The following values of Fermi velocity and density of states near the Fermi level for 9 crystals of the NiAs type are calculated, not measured. The calculations used LDA as implemented in Quantum ESPRESSO 7.5. Before these calculations, the structures had been relaxed using PBE. Unlike the other columns, the mean atomic mass is fixed by the formula and was not calculated.

<table>
<tr><th>crystal</th><th>mean Fermi velocity (×10⁵ m/s)</th><th>DOS within 0.2 eV of the Fermi level (states/eV per atom)</th><th>mean atomic mass (u)</th></tr>
<tr><td>NbN</td><td>4.53</td><td>0.209</td><td>53.46</td></tr>
<tr><td>WC</td><td>3.84</td><td>0.281</td><td>97.93</td></tr>
<tr><td>MoN</td><td>6.86</td><td>0.480</td><td>54.98</td></tr>
<tr><td>VN</td><td>2.69</td><td>0.504</td><td>32.47</td></tr>
<tr><td>PdS</td><td>3.71</td><td>0.506</td><td>69.24</td></tr>
<tr><td>FeN</td><td>3.46</td><td>0.617</td><td>34.93</td></tr>
<tr><td>NiSe</td><td>4.10</td><td>0.654</td><td>68.83</td></tr>
<tr><td>TiAs</td><td>2.87</td><td>0.837</td><td>61.39</td></tr>
<tr><td>FeSe</td><td>1.18</td><td>1.428</td><td>67.41</td></tr>
</table>

MoN has the highest Fermi velocity in the table, at 6.86 ×10⁵ m/s, while FeSe has the lowest, at 1.18 ×10⁵ m/s. On the whole, the density of states near the Fermi level tends to be lower where the Fermi velocity is higher. Compare NiSe and VN: the Fermi velocity is higher for NiSe (4.10 ×10⁵ m/s as opposed to 2.69 ×10⁵ m/s), yet the density of states near the Fermi level of NiSe is higher, at 0.654 states/eV per atom against 0.504 states/eV per atom.